Films that contain bismuth, calculated work function and mean nearest-neighbour distance

The following work function and mean nearest-neighbour distance of 14 films that contain bismuth come from calculations I ran in VASP with PBEsol.

| crystal | crystal structure | film | work function (eV) | mean nearest-neighbour distance (Å) |
|---|---|---|---|---|
| NaYBi(100) | I4/mmm | 9.6 Å | 3.33 | 3.1343 |
| MgBi(11-20) | WC type | 3.6 Å | 3.84 | 2.9134 |
| Lu2BiP(11-20) | R-3m | 6.0 Å | 4.07 | 2.7936 |
| InBi(100) | – | 12 Å, Bi at the surface | 4.12 | 3.0807 |
| CuAuSnBi(10-10) | – | 7 Å, Bi at the surface | 4.44 | 2.6374 |
| PbBi2(001) | – | 7 Å, Bi at the surface | 4.50 | 3.4322 |
| Ba2Bi3(010) | Immm | 11.7 Å | 3.70 | 3.2907 |
| PdBi(11-20) | NiAs type | 8.5 Å | 4.38 | 2.7529 |
| BiSb(001) | P2/c | 6.4 Å | 3.80 | 2.9071 |
| Ca4Bi2O(100) | I4/mmm | 7.1 Å | 3.52 | 2.6810 |
| Bi3SbTe4Se2(010) | Cm | 6.4 Å | 4.39 | 2.7662 |
| Bi4Te3(11-20) | R-3m | 6.7 Å | 4.35 | 3.0167 |
| GaNiIrBi(100) | Pmn2_1 | 7.8 Å | 4.28 | 2.4863 |
| AuSnBi(11-20) | P3m1 | 8.4 Å | 4.30 | 2.7815 |

I see no clear relation between mean nearest-neighbour distance and work function in this table. PbBi2(001) has the largest work function in the table, at 4.50 eV, and NaYBi(100) the smallest, at 3.33 eV.